### Crystals that contain magnesium compared by minimum direct gaps

The rows hold 10 crystals that contain magnesium. Their minimum direct gaps are calculated values, obtained with AM05 in Quantum ESPRESSO 7.5. PBE was used for the relaxation that preceded these calculations. The mean atomic mass was not computed. It is read off the chemical formula.

| crystal | structure | minimum direct gap (eV) | mean atomic mass (u) |
|---|---|---|---|
| MgZn2CdTe4 | P3m1 | 0.8 | 97 |
| Mg3ZnO4 | R-3m | 3.1 | 25 |
| MgHg3Sn2Se8 | C2 | 0.4 | 107 |
| MgZnCdO3 | Imm2 | 0.7 | 42 |
| MgZnF4 | Cmmm | 4.8 | 28 |
| MgZn2CdS4 | P3m1 | 1.6 | 49 |
| Mg2TiGeO6 | R3 | 3.2 | 27 |
| Mg3ZnO4 | Pm-3m | 3.1 | 25 |
| MgSn2O3 | P2_1/m | 1.3 | 52 |
| Mg2ZnPbTe4 | R3m | 1.4 | 104 |

Where the minimum direct gap is larger, the mean atomic mass is mostly lower. Mg2ZnPbTe4 breaks the tendency. With 1.4 eV, its minimum direct gap is larger than the 0.7 eV of MgZnCdO3. Its mean atomic mass of 104 u is higher than the 42 u of MgZnCdO3.

A further exception: MgZnF4 has a larger minimum direct gap than Mg3ZnO4 (R-3m) (4.8 eV vs. 3.1 eV), but its mean atomic mass is higher (28 u vs. 25 u). The largest minimum direct gap belongs to MgZnF4 (4.8 eV), and the smallest minimum direct gap to MgHg3Sn2Se8 (0.4 eV).